Calculated lattice parameter a, band gap and extinction coefficient at 589 nm for crystals of space group I-4

Calculations with HSE06 in VASP 6.6.1 gave the lattice parameter a, band gap and extinction coefficient at 589 nm of the 8 crystals of space group I-4 listed here.

```
crystal,a (Å),band gap (eV),extinction coefficient at 589 nm
CuAgHgSiSe4,5.831,0.94,0.33
AlGaAu2Se4,5.902,0.76,0.23
AlGaCu2Se4,5.642,1.81,0.10
MgCuAgSiSe4,5.763,1.88,0.07
AlGaAg2Se4,6.018,1.89,0.06
Sc2CuAgS4,5.598,2.51,0.00
GeCO4,4.476,6.93,0.00
GeSnO4,5.451,4.71,0.00
```

Band gap and extinction coefficient at 589 nm tended to move in opposite directions: where the band gap was larger, the extinction coefficient at 589 nm was mostly lower. CuAgHgSiSe4 was an exception when compared with AlGaAu2Se4. Its band gap was larger, 0.94 eV against 0.76 eV, and yet its extinction coefficient at 589 nm was higher, 0.33 against 0.23. The 5 crystals that contain selenium had a mean extinction coefficient at 589 nm of 0.16, the others one of 0.00.